The table lists the density and lattice parameter a of 9 crystals of the CsCl type, calculated with PBEsol+D4 in GPAW 26.7.0.

| crystal | density (g/cm³) | a (Å) |
|---|---|---|
| AlIr | 13.8 | 2.974 |
| AlAu | 11.8 | 3.160 |
| NbRu | 10.5 | 3.127 |
| MnRh | 9.9 | 2.980 |
| AlRh | 8.3 | 2.962 |
| RbAu | 7.4 | 3.979 |
| TlI | 7.3 | 4.226 |
| YCu | 6.4 | 3.401 |
| CsI | 4.9 | 4.462 |

- Crystals with a higher density tend to have a smaller lattice parameter a.
- The trend does not hold for AlAu and AlRh. Although the density of AlAu is higher (11.8 g/cm³ versus 8.3 g/cm³), its lattice parameter a, 3.160 Å, is larger than that of AlRh, 2.962 Å.
- Averaged over the 3 crystals that contain aluminium, the density is 11.3 g/cm³. The remaining crystals average 7.7 g/cm³.
- At the extremes of density lie AlIr, with 13.8 g/cm³, and CsI, with 4.9 g/cm³.